**Density of states near the Fermi level, mean nearest-neighbour distance and Drude plasma energy in elemental crystals**

Below you find the density of states near the Fermi level, mean nearest-neighbour distance and Drude plasma energy of 8 elemental crystals. None of these values were measured. They were calculated with r2SCAN in the unnamed plane-wave code.

\begin{tabular}{lrrr}
\hline
crystal & DOS within 0.2 eV of the Fermi level (states/eV per atom) & mean nearest-neighbour distance (Å) & Drude plasma energy (eV) \\
\hline
Lu (bcc) & 2.1 & 3.37 & 4.353 \\
Sc (R-3m) & 1.9 & 3.23 & 3.425 \\
Pt (fcc) & 1.8 & 2.79 & 8.836 \\
La (P6\_3/mmc) & 1.5 & 3.72 & 4.026 \\
Ru (R-3m) & 0.8 & 2.63 & 7.683 \\
Li (R-3m) & 0.5 & 3.08 & 6.768 \\
Al (fcc) & 0.3 & 2.82 & 12.327 \\
Cu (R-3m) & 0.3 & 2.52 & 8.896 \\
\hline
\end{tabular}

- A pattern appears when we sort by mean nearest-neighbour distance. As the mean nearest-neighbour distance becomes larger, the Drude plasma energy mostly becomes lower. Some crystals may break the pattern.
- Not every crystal follows this trend. Compare Al with Ru. Al has the larger mean nearest-neighbour distance of the two, 2.82 Å against 2.63 Å. Yet its Drude plasma energy is higher, 12.327 eV against 7.683 eV.
- Which crystal has the largest mean nearest-neighbour distance? The answer is La, with 3.72 Å. The smallest mean nearest-neighbour distance is found for Cu, with 2.52 Å.